The following table holds calculated values. It gives the density of states near the Fermi level and net spin moment per atom for 10 crystals that contain copper. The calculations used PBEsol in the unnamed plane-wave code.

| crystal | structure | DOS within 0.2 eV of the Fermi level (states/eV per atom) | net moment per atom (μB) |
|---|---|---|---|
| RbNaCuBr4 | I-4m2 | 0.41 | 0.050 |
| Ba2NiCu2Se2O2 | I4/mmm | 0.53 | 0.060 |
| Ba2CuTeO6 | I4/mmm | 0.16 | 0.088 |
| CoCu5Pt | Cm | 0.72 | 0.238 |
| CoCu3 | R-3m | 0.66 | 0.379 |
| AlCo2Cu | C2/c | 1.06 | 0.516 |
| MnCu2SnS4 | I-4 | 0.12 | 0.618 |
| InCo2Cu | Cm | 1.01 | 0.652 |
| GdCu5 | P6/mmm | 0.59 | 1.204 |
| MnCu2 | Immm | 0.41 | 1.223 |

Knowing the density of states near the Fermi level of a crystal here says little about its net spin moment per atom. The 4 crystals that contain cobalt have a mean density of states near the Fermi level of 0.86 states/eV per atom. The remaining crystals have a mean of 0.37 states/eV per atom.